Calculated density of states near the Fermi level and volume per atom of crystals that contain tin

Using VASP at the PBE level, we obtained the density of states near the Fermi level and volume per atom of 16 crystals that contain tin, as listed below. Mean atomic masses were taken from the formulas and are not results of the calculations.

```
crystal             DOS within 0.2 eV of the Fermi level (states/eV per atom)  mean atomic mass (u)  volume per atom (Å³)
CaLaSn2O6 (R32)                                                          0.12                    51                 14.28
CdSnO2 (P4/mmm)                                                          0.13                    66                 15.17
Ge3Sn5Pb2 (Cm)                                                           0.15                   123                 33.96
GeSn2C (P-4m2)                                                           0.18                    81                 22.60
Ge2SnPb3 (P3m1)                                                          0.21                   148                 35.52
SiSn2Pb5 (P3m1)                                                          0.28                   163                 38.64
Cd3Pt3SnSb (Pmm2)                                                        0.31                   145                 21.81
In2Au3Pd3Sn (P3m1)                                                       0.31                   140                 19.46
In3Cu4Sn (Pmm2)                                                          0.33                    90                 18.38
Li4In2SnPb (R-3m)                                                        0.34                    73                 20.58
CdPt2Sn (P-6m2)                                                          0.36                   155                 20.84
NiAg5Sn2 (Pmm2)                                                          0.36                   104                 18.29
Ti4AlW2Sn (R-3m)                                                         0.50                    88                 16.65
VSnBC (P3m1)                                                             0.56                    48                 13.40
La2IrSn4 (Amm2)                                                          0.59                   135                 27.26
Ca4SnBi (P4mm)                                                           0.75                    81                 33.74
```

- A larger volume per atom is, for most entries, accompanied by a higher mean atomic mass.
- For Ca4SnBi and In2Au3Pd3Sn, the trend does not hold: the volume per atom is 33.74 Å³ for Ca4SnBi and 19.46 Å³ for In2Au3Pd3Sn, whereas the mean atomic mass is 81 u and 140 u, respectively, so the mean atomic mass of Ca4SnBi is lower.
- Among the crystals listed, the largest volume per atom is found for SiSn2Pb5, at 38.64 Å³, while VSnBC has the smallest, at 13.40 Å³.
- For the 4 entries that contain lead, the mean volume per atom is 32.17 Å³, against 20.16 Å³ for the others.
- The volume per atom hardly distinguishes Li4In2SnPb (20.58 Å³) from CdPt2Sn (20.84 Å³), but the mean atomic mass does, at 73 u and 155 u.